**Calculated surface energy, density of states near the Fermi level and work function of films that contain copper**

The table lists surface energy, density of states near the Fermi level and work function for 16 films that contain copper, calculated with r2SCAN in GPAW 26.7.0.

| crystal | crystal structure | film | surface energy (J/m²) | DOS within 0.2 eV of the Fermi level (states/eV per atom) | work function (eV) |
|---|---|---|---|---|---|
| AlNiCu(110) | I4mm | 4.1 Å | 1.62 | 0.532 | 4.69 |
| Ni2Cu5(100) | C2/m | 12.4 Å | 1.95 | 0.602 | 4.58 |
| Cu2GeSe3(100) | Imm2 | 6.0 Å | 0.37 | 0.418 | 5.25 |
| CuAg(001) | P2_1/m | 17.9 Å | 1.20 | 0.267 | 4.32 |
| Al4CuRu(11-20) | R-3m | 4.1 Å | 1.47 | 0.697 | 4.38 |
| Cu3Sn(100) | Pmmn | 4.3 Å | 0.99 | 0.495 | 4.60 |
| Nb2Al3Cu(10-10) | P6_3/mmc | 8.8 Å | 2.24 | 0.567 | 4.22 |
| TiCu(001) | P4/nmm | 17.5 Å | 2.70 | 0.875 | 4.25 |
| TiCu2(001) | Cmcm | 4.4 Å | 1.73 | 0.634 | 4.58 |
| Cu2Ag(11-20) | P-3m1 | 5.4 Å | 1.30 | 0.389 | 4.26 |
| CuPt(100) | C2/m | 14.6 Å | 1.98 | 0.772 | 4.74 |
| Cu2Pt(010) | P2_1/m | 4.1 Å | 1.94 | 0.631 | 4.77 |
| Zr2Cu(001) | I4/mmm | 5.5 Å | 2.19 | 1.885 | 3.73 |
| MgAl2Cu(001) | Cmcm | 14.1 Å | 1.54 | 0.345 | 4.36 |
| AlCu(11-20) | WC type | 8.3 Å | 1.23 | 0.343 | 4.18 |
| Cu5Pt(100) | C2/m | 20.9 Å | 1.73 | 0.320 | 4.52 |

Sorting by surface energy roughly sorts by density of states near the Fermi level as well, with higher densities of states near the Fermi level mostly among crystals of higher surface energy. An exception: Cu5Pt(100) has a higher surface energy than Cu3Sn(100) (1.73 J/m² against 0.99 J/m²), yet its density of states near the Fermi level is lower (0.320 states/eV per atom against 0.495 states/eV per atom). The highest surface energy belongs to TiCu(001), at 2.70 J/m², and the lowest surface energy to Cu2GeSe3(100), at 0.37 J/m².